Data on crystals of four elements: volume per atom and band gap

For 11 crystals of four elements, the volume per atom and band gap were calculated with AM05 using SIESTA, and the results are given below.

| crystal | volume per atom (Å³) | band gap (eV) |
|---|---|---|
| NbMoSiC (Pmm2) | 12.91 | 0.00 |
| TiInCN (P4/mmm) | 11.59 | 0.00 |
| NaSc2HgTe4 (P4/mmm) | 26.95 | 0.00 |
| Ta2Mo2Si7Ge (Imm2) | 13.98 | 0.00 |
| TiPbSeO2 (P4mm) | 17.73 | 1.04 |
| In2CdSiO6 (R-3) | 11.52 | 1.08 |
| Al2In3BN6 (Cm) | 12.05 | 1.10 |
| CsPbIBr2 (P4/mmm) | 45.05 | 1.40 |
| Al6GaAs6P (Cm) | 22.90 | 1.47 |
| ScAlB2N4 (Pm) | 8.82 | 2.15 |
| RbNaHI (P4mm) | 34.69 | 3.47 |

Averaged over the 3 crystals that contain silicon, the band gap is 0.36 eV. For the rest it is 1.33 eV. Within this table, the volume per atom does not follow the band gap in any clear way.